# Worked example: effective hole mass and electron affinity of sheets that contain sulfur

The table below lists the effective hole mass and electron affinity of 11 sheets that contain sulfur, all calculated with r2SCAN in GPAW 26.7.0.

```
crystal,hole mass (mₑ),electron affinity (eV)
Pb2SeS,0.17,2.8
Ga8Se5S3,3.02,3.6
ZrPt2Se2S4,2.16,4.8
GaSBr,0.44,4.8
Zr2PtSe2S4,0.45,5.0
ZrHf3Se6S2,0.21,5.1
ZrHf3SeS7,0.26,5.1
ZrHf3Se5S3,0.21,5.1
ZrS2,0.28,5.2
ZrHfSn2S8,0.38,5.3
GeSeS,0.36,5.7
```

Plotting electron affinity against effective hole mass for this table would show a scatter without a clear trend. The largest electron affinity in the table belongs to GeSeS (5.7 eV). The smallest belongs to Pb2SeS (2.8 eV).